Density of states near the Fermi level and mean nearest-neighbour distance, calculated for crystals that contain aluminium

This table holds calculated density of states near the Fermi level and mean nearest-neighbour distance for 11 crystals that contain aluminium. The method was vdW-DF3-opt1, and the program was Quantum ESPRESSO. Unlike the other columns, mean atomic mass is taken from the formula, not calculated.

<table>
<tr><th>crystal</th><th>structure</th><th>mean atomic mass (u)</th><th>DOS within 0.2 eV of the Fermi level (states/eV per atom)</th><th>mean nearest-neighbour distance (Å)</th></tr>
<tr><td>Al7Cu</td><td>Fm-3m</td><td>32</td><td>0.31</td><td>2.797</td></tr>
<tr><td>Al7Ag</td><td>Fm-3m</td><td>37</td><td>0.31</td><td>2.850</td></tr>
<tr><td>AlNi</td><td>P2_13</td><td>43</td><td>0.35</td><td>2.398</td></tr>
<tr><td>AlNi</td><td>CsCl type</td><td>43</td><td>0.41</td><td>2.483</td></tr>
<tr><td>AlCu7</td><td>Fm-3m</td><td>59</td><td>0.26</td><td>2.545</td></tr>
<tr><td>Al2CuRu3</td><td>P4/mmm</td><td>70</td><td>1.12</td><td>2.566</td></tr>
<tr><td>Al2CuRh3</td><td>P4/mmm</td><td>71</td><td>0.51</td><td>2.545</td></tr>
<tr><td>HfAlNi2</td><td>Heusler</td><td>81</td><td>0.70</td><td>2.615</td></tr>
<tr><td>AlPd7</td><td>Fm-3m</td><td>96</td><td>1.34</td><td>2.745</td></tr>
<tr><td>AlAg7</td><td>Fm-3m</td><td>98</td><td>0.23</td><td>2.871</td></tr>
<tr><td>Al2CuPt3</td><td>P4/mmm</td><td>117</td><td>0.29</td><td>2.611</td></tr>
</table>

Mean nearest-neighbour distance ranges from 2.398 Å for AlNi (P2_13) to 2.871 Å for AlAg7. Across these crystals, mean nearest-neighbour distance and density of states near the Fermi level appear unrelated.